## Calculated volume per atom and maximum zone-centre phonon frequency without LO shift of crystals that contain zirconium

The table below summarises the volume per atom and maximum zone-centre phonon frequency without LO shift of 13 crystals that contain zirconium. All values were obtained from MACE-MPA-0 calculations performed in MACE 0.3.16.

\begin{tabular}{lrr}
\hline
crystal & volume per atom (Å³) & max. phonon at Γ, no LO shift (cm⁻¹) \\
\hline
Zr2Ti2CN3 (R-3m) & 11.1 & 581.0 \\
Zr3NbO8 (Pmm2) & 11.5 & 649.9 \\
ZrNb2Pb3O9 (Pm) & 14.6 & 670.0 \\
ThZr2O6 (C2/m) & 15.2 & 667.4 \\
Zr4AlC3 (P6\_3/mmc) & 15.3 & 623.1 \\
Zr3Ti4TaSi8 (Pmm2) & 16.1 & 369.0 \\
ZrNbSi (P3m1) & 19.4 & 337.1 \\
ZrSiGe2S8 (Immm) & 20.7 & 370.1 \\
ZrS2 (P4\_2/nmc) & 21.0 & 327.6 \\
Zr2HfSe6 (Immm) & 23.2 & 192.4 \\
Zr5Bi3Sb (P6\_3/mcm) & 23.4 & 224.2 \\
ZrHf2SiS8 (Cm) & 23.7 & 433.2 \\
Zr2HfSnSe8 (I-4) & 24.6 & 201.6 \\
\hline
\end{tabular}

On the whole, the data show an inverse tendency, with a smaller volume per atom mostly found alongside a higher maximum zone-centre phonon frequency without LO shift. Comparing ThZr2O6 with Zr2Ti2CN3 illustrates a departure from the trend. With a maximum zone-centre phonon frequency without LO shift of 667.4 cm⁻¹ against 581.0 cm⁻¹, ThZr2O6 might be expected to follow the pattern, yet its volume per atom of 15.2 Å³ is larger than the 11.1 Å³ found for Zr2Ti2CN3.

The 3 crystals that contain oxygen have a mean maximum zone-centre phonon frequency without LO shift of 662.4 cm⁻¹, compared with 365.9 cm⁻¹ for the remainder. The maximum zone-centre phonon frequency without LO shift is highest for ZrNb2Pb3O9, at 670.0 cm⁻¹, and lowest for Zr2HfSe6, at 192.4 cm⁻¹.